The table lists electron affinity and minimum direct gap for 6 films that contain hafnium, calculated with HSEsol in VASP. Structures were relaxed beforehand with PBEsol.

| crystal | crystal structure | film | electron affinity (eV) | minimum direct gap (eV) |
|---|---|---|---|---|
| HfO2(010) | P2_12_12 | 5.1 Å | 1.6 | 4.38 |
| HfGeO4(001) | P2/c | 9.9 Å | 2.7 | 4.29 |
| RbHfAgTe3(010) | P2_1/m | 8.3 Å | 3.3 | 1.90 |
| HfTiO4(001) | P2/c | 10.1 Å | 3.4 | 3.71 |
| MgHfTiO5(100) | C2/m | 10.0 Å | 4.3 | 4.18 |
| HfTiSe4(010) | Pc | 19.4 Å | 5.3 | 1.11 |

The electron affinity is largest for HfTiSe4(010), at 5.3 eV, and smallest for HfO2(010), at 1.6 eV. The electron affinity is mostly smaller where the minimum direct gap is larger. Against this tendency, the minimum direct gap of MgHfTiO5(100) exceeds that of RbHfAgTe3(010) (4.18 eV against 1.90 eV), while its electron affinity is larger: 4.3 eV against 3.3 eV.